Listed are 9 point defects in crystals that contain oxygen with their defect formation energy and gap between filled and empty levels, as calculated by r2SCAN in VASP.

| crystal | crystal structure | defect | defect formation energy (eV) | gap between filled and empty levels (eV) |
|---|---|---|---|---|
| ZrTi3O8 | P2 | Ti vacancy (site 1 of 3), cell of 23 atoms | 16.216 | 0.694 |
| Zr2HfTiO8 | I-4 | Ti vacancy, cell of 47 atoms | 15.529 | 0.850 |
| Al3GaO6 | Cm | O vacancy (site 2 of 6), cell of 39 atoms | 6.899 | 3.559 |
| Ba2ZnWO6 | Fm-3m | Zn-on-Ba antisite, cell of 30 atoms | 5.822 | 2.921 |
| Mg5Zn2O7 | C2/m | O vacancy (next to 3 Mg and 3 Zn), cell of 55 atoms | 5.767 | 2.861 |
| Hf3Ti3N4O6 | Amm2 | O vacancy (next to 4 Ti), cell of 47 atoms | 5.422 | 0.478 |
| Ba3Mn2O8 | R-3m | O vacancy (5-fold site), cell of 25 atoms | 3.699 | 0.573 |
| LaBi2IO4 | P4/mmm | I vacancy, cell of 31 atoms | 2.540 | 0.000 |
| Y2Ti2O7 | Fd-3m | Li interstitial, cell of 45 atoms | 0.342 | 0.395 |

At the ends of the range of the defect formation energy stand the Ti vacancy in ZrTi3O8 (16.216 eV) and the Li interstitial in Y2Ti2O7 (0.342 eV). On the whole, the gap between filled and empty levels is larger where the defect formation energy is higher, although the tendency is not strict. The tendency does not hold for the Ti vacancy in ZrTi3O8 compared with the Zn-on-Ba antisite in Ba2ZnWO6. With defect formation energy values of 16.216 eV and 5.822 eV, their gaps between filled and empty levels are 0.694 eV and 2.921 eV, so the gap between filled and empty levels of the Ti vacancy in ZrTi3O8 is smaller. Defect energies are given for neutral defects, with atoms exchanged with the pure elements.